## Density and band gap of crystals of space group P-4m2 that contain selenium

I calculated the density and band gap of 10 crystals of space group P-4m2 that contain selenium with PBE. The program used was the unnamed code. The results are collected in the table.

| crystal | density (g/cm³) | band gap (eV) |
|---|---|---|
| CdHg3Se4 | 7.0 | 0.0 |
| Cd4Se | 6.2 | 0.0 |
| Cd3HgSe4 | 5.9 | 0.1 |
| MgHgSe2 | 5.5 | 0.6 |
| ZnCd5Se6 | 5.3 | 0.5 |
| BaCd3Se4 | 4.9 | 1.0 |
| Cd4SeS3 | 4.8 | 0.8 |
| Mg3CdSe2O2 | 4.2 | 1.1 |
| Be2Se3 | 4.1 | 0.0 |
| Be3Se4 | 4.1 | 0.0 |

I split the table into two groups. The 3 crystals that contain mercury have a mean density of 6.1 g/cm³. For the rest, the mean is 4.8 g/cm³. I could not find a clear trend between the density and the band gap in this table.